### Calculated Fermi velocity and volume per atom of crystals that contain molybdenum

For 8 crystals that contain molybdenum, the Fermi velocity and volume per atom were calculated with LDA in SIESTA 5.4.2 and are given below.

| crystal | structure | mean Fermi velocity (×10⁵ m/s) | volume per atom (Å³) |
|---|---|---|---|
| TaMo | P4/nmm | 7.5 | 16.034 |
| W2Mo | Fmmm | 7.6 | 15.377 |
| WMo | Cmme | 7.5 | 15.332 |
| TiMo3 | Immm | 5.3 | 15.063 |
| AlMo | R-3m | 6.1 | 15.033 |
| TiMo | CsCl type | 4.4 | 15.010 |
| AlMo | WC type | 6.0 | 14.944 |
| NiMo | R-3m | 4.3 | 12.695 |

Crystals with a higher Fermi velocity tend to have a larger volume per atom as well. W2Mo has a higher Fermi velocity than TaMo, 7.6 ×10⁵ m/s against 7.5 ×10⁵ m/s, but a smaller volume per atom, 15.377 Å³ against 16.034 Å³. This runs against the trend. In the table, NiMo has the smallest volume per atom, 12.695 Å³, and TaMo the largest, 16.034 Å³.